Table of maximum atomic spin moment and gap between filled and empty levels for point defects in crystals that contain silicon

We look at 8 point defects in crystals that contain silicon in this table. The maximum atomic spin moment and gap between filled and empty levels were calculated with SCAN, using VASP. Before these calculations, the structures had been relaxed with PBE.

| crystal | crystal structure | defect | max. spin moment of an atom (μB) | gap between filled and empty levels (eV) |
|---|---|---|---|---|
| Si3Ge3N8 | Pm | Si vacancy (site 2 of 3), cell of 27 atoms | 0.7 | 0.16 |
| Si4GeSnN8 | Pm | C-doped, cell of 28 atoms | 0.4 | 1.45 |
| SiO2 | P4_12_12 | H interstitial, cell of 25 atoms | 0.4 | 3.95 |
| SiGeO4 | C222_1 | F-doped, cell of 24 atoms | 0.4 | 1.54 |
| Si2GeN4 | Cc | N-on-Ge antisite, cell of 28 atoms | 0.3 | 0.68 |
| TiSi5C6 | P3m1 | Sc-doped, cell of 48 atoms | 0.3 | 0.00 |
| HfSiO4 | I-4m2 | Al-doped, +1% biaxial strain in the (001) plane, cell of 24 atoms | 0.1 | 0.00 |
| Si3N4 | I-43d | In-doped, cell of 28 atoms | 0.1 | 0.00 |

The mean gap between filled and empty levels is 1.83 eV for the 3 crystals that contain oxygen. It is 0.46 eV for all the others. Compare the gap between filled and empty levels with the maximum atomic spin moment. On the whole, a larger gap between filled and empty levels comes with a larger maximum atomic spin moment. C-doped Si4GeSnN8 and the Si vacancy in Si3Ge3N8 break the pattern. C-doped Si4GeSnN8 has the larger gap between filled and empty levels, at 1.45 eV against 0.16 eV. Its maximum atomic spin moment, 0.4 μB, is smaller than the 0.7 μB of the Si vacancy in Si3Ge3N8.